Films with (11-20) faces and their calculated mean nearest-neighbour distance and surface energy

For 12 films with (11-20) faces we calculated the mean nearest-neighbour distance and surface energy with PBEsol, using GPAW, and the results are collected in the table below.

```
crystal,crystal structure,film,mean nearest-neighbour distance (Å),surface energy (J/m²)
Nb2CN(11-20),P3m1,9.8 Å,2.0047,1.710
NaYSO(11-20),P3m1,8.5 Å,2.1837,0.435
InTlS2(11-20),R-3m,5.8 Å,2.6078,0.485
Ti2Sn(11-20),P6_3/mmc,7.0 Å,2.7568,1.602
Zn3BeSeS3(11-20),P3m1,9.4 Å,2.2217,0.373
TlSbPBr(11-20),R3m,7.9 Å,2.7159,0.219
AlInTeC(11-20),R3m,5.4 Å,2.2218,0.619
Y2In(11-20),P6_3/mmc,10.6 Å,3.1653,1.044
Ge3C(11-20),P-6m2,7.2 Å,2.0948,0.096
YAl2Ge2(11-20),P-3m1,6.4 Å,2.6153,1.048
OsMo(11-20),WC type,6.9 Å,2.5769,3.294
Ti(11-20),hcp,5.8 Å,2.7073,2.092
```

The mean nearest-neighbour distance is largest for Y2In(11-20) (3.1653 Å) and smallest for Nb2CN(11-20) (2.0047 Å). Within this table, the mean nearest-neighbour distance and the surface energy show no clear relation to each other. A similar mean nearest-neighbour distance, 2.6078 Å for InTlS2(11-20) and 2.5769 Å for OsMo(11-20), does not mean a similar surface energy here: the values are 0.485 J/m² and 3.294 J/m².